A table of surface energy, band gap, electron affinity and mean nearest-neighbour distance for films that contain phosphorus

Below you will find 10 films that contain phosphorus. Their surface energy, band gap, electron affinity and mean nearest-neighbour distance were calculated with PBE, and VASP was the program used.

```
crystal,crystal structure,film,surface energy (J/m²),band gap (eV),electron affinity (eV),mean nearest-neighbour distance (Å)
Ca4AsPI2(010),C2/m,4.4 Å,0.541,1.55,2.5,2.837
AlIn4P5(100),Imm2,8.3 Å,0.617,1.41,3.9,2.478
AlInP2(11-20),R3m,10.1 Å,0.671,1.15,4.3,2.409
Al5SbAs3P(11-20),R3m,8.2 Å,0.613,0.95,4.2,2.452
GaBPN(11-20),R3m,9.6 Å,1.192,0.92,4.2,1.733
B2PN(11-20),P3m1,5.8 Å,-0.509,0.86,4.4,1.571
Al3B2As3P2(11-20),R3m,7.5 Å,0.663,0.81,4.4,2.164
AlIn4As4P(11-20),R3m,6.4 Å,0.528,0.58,4.5,2.576
GaAlP2(11-20),R3m,5.8 Å,0.878,0.56,5.0,2.357
Al2SbP(010),Cm,6.2 Å,0.660,0.21,5.0,2.442
```

One trend stands out: when the electron affinity is larger, the band gap is in most cases smaller. Exceptions do occur, such as AlInP2(11-20) compared with GaBPN(11-20). With 4.3 eV against 4.2 eV, AlInP2(11-20) has the larger electron affinity, but its band gap (1.15 eV) is larger than that of GaBPN(11-20) (0.92 eV). The 7 crystals that contain aluminium have a mean electron affinity of 4.5 eV. For the others, the mean is 3.7 eV.